Listed here are 6 point defects in crystals that contain sulfur with their change in volume per atom, distance to the site's neighbours and maximum gap near the Fermi level, calculated at the GFN1-xTB level using tblite.

```
crystal,crystal structure,defect,change in volume (%),mean distance to neighbours (Å),max. gap near the Fermi level (eV)
MoS2,P6_3/mmc,"W-doped, +2.4% biaxial strain in the (0001) plane, cell of 24 atoms",-0.22,2.412,1.3
WS2,R3m,7.14% Sb,-0.80,2.743,1.4
W2SeS3,R3m,"Sb-doped, cell of 24 atoms",-0.83,2.742,0.9
WMoS4,P-6m2,"In-doped, +3% biaxial strain in the (0001) plane, cell of 24 atoms",-1.67,2.528,0.8
WMoSeS3,P3m1,8.33% P,-2.05,2.467,0.4
WSeS,Cm,12.5% As,-2.68,2.538,0.9
```

As a tendency, the maximum gap near the Fermi level and the change in volume per atom rise together: the crystals whose maximum gap near the Fermi level is larger are mostly those whose change in volume per atom is larger. Compared with In-doped WMoS4, WSeS with 12.5% As has a larger maximum gap near the Fermi level, 0.9 eV against 0.8 eV. Its change in volume per atom, however, is smaller: -2.68 % for WSeS with 12.5% As and -1.67 % for In-doped WMoS4. W-doped MoS2 has the largest change in volume per atom in the table, at -0.22 %, while WSeS with 12.5% As has the smallest, at -2.68 %.